Calculated electron affinity, ionisation energy, mean nearest-neighbour distance and surface energy for films with (11-20) faces

The table covers 19 films with (11-20) faces. For each one it lists the electron affinity, ionisation energy, mean nearest-neighbour distance and surface energy, as calculated in the unnamed plane-wave code with PBEsol.

```
crystal,crystal structure,film,electron affinity (eV),ionisation energy (eV),mean nearest-neighbour distance (Å),surface energy (J/m²)
LiTaO3(11-20),R3c,10.3 Å,3.335,6.83,1.89,1.32
HfCdO3(11-20),R3c,11.0 Å,4.110,6.39,2.05,1.25
MgPbO3(11-20),R3c,10.8 Å,6.088,6.97,2.06,1.22
CdSnO3(11-20),R-3,8.2 Å,5.649,6.89,2.06,1.15
InAgO2(11-20),R-3m,9.8 Å,4.659,5.11,2.07,0.94
AlP(11-20),wurtzite,9.7 Å,4.006,5.81,2.34,0.91
Li2NbBiO6(11-20),R-3,5.2 Å,5.511,6.76,1.94,0.89
Al3InSb3As(11-20),R3m,8.7 Å,4.189,4.69,2.57,0.84
Al2Ga3SbP4(11-20),R3m,3.9 Å,3.775,5.53,2.32,0.62
Al2In3As2P3(11-20),R3m,4.1 Å,3.708,5.55,2.41,0.55
Al3In2Sb5(11-20),R3m,6.7 Å,4.761,4.82,2.69,0.55
ZnTe(11-20),P6_422,11.4 Å,4.310,4.74,2.60,0.40
K2ZnCdBi2(11-20),P-6m2,7.2 Å,3.550,3.78,2.95,0.38
ZnCdSeS(11-20),R3m,6.0 Å,3.957,5.78,2.37,0.36
PbTe(11-20),NiAs type,9.0 Å,3.920,4.50,3.06,0.32
Mg2CdHgTe4(11-20),P3m1,11.4 Å,3.927,5.36,2.76,0.26
MgZn2Cd2Te5(11-20),R3m,4.5 Å,3.209,5.49,2.63,0.25
ZnCdTe2(11-20),P3m1,13.3 Å,3.745,5.23,2.65,0.23
CdHgTeSe(11-20),R3m,8.9 Å,4.462,5.27,2.64,0.20
```

The surface energy runs from 0.20 J/m² for CdHgTeSe(11-20) up to 1.32 J/m² for LiTaO3(11-20). Compare surface energy and mean nearest-neighbour distance and you find that the higher the surface energy, the smaller the mean nearest-neighbour distance, in most but not all cases. The tendency does not hold everywhere. Take K2ZnCdBi2(11-20) and MgZn2Cd2Te5(11-20): K2ZnCdBi2(11-20) has the higher surface energy, 0.38 J/m² against 0.25 J/m², but its mean nearest-neighbour distance of 2.95 Å is larger than the 2.63 Å of MgZn2Cd2Te5(11-20). The 6 crystals that contain oxygen have a mean surface energy of 1.13 J/m². For the others the mean is 0.45 J/m².